Calculated volume per atom, Poisson's ratio and elastic constant C11 of crystals with the wurtzite structure

For 7 crystals with the wurtzite structure, the table gives the volume per atom, Poisson's ratio and elastic constant C11 as calculated with LDA in Quantum ESPRESSO.

```
crystal,volume per atom (Å³),Poisson's ratio,C11 (GPa)
InP,24.7,0.2978,120
GaN,11.1,0.2606,363
MgTe,32.3,0.3638,56
HgTe,33.6,0.3636,68
ZnTe,27.0,0.3038,93
CdS,24.0,0.3764,92
CdTe,33.1,0.3568,67
```

The volume per atom ranges from 11.1 Å³ for GaN to 33.6 Å³ for HgTe. On the whole, a larger volume per atom goes with a lower elastic constant C11.

HgTe and MgTe go against this tendency: HgTe has the larger volume per atom of the two (33.6 Å³ against 32.3 Å³), yet its elastic constant C11, 68 GPa, is higher than that of MgTe, 56 GPa. Along ZnTe 27.0 Å³, CdTe 33.1 Å³, HgTe 33.6 Å³, where a single element moves down its group, the volume per atom grows at every step.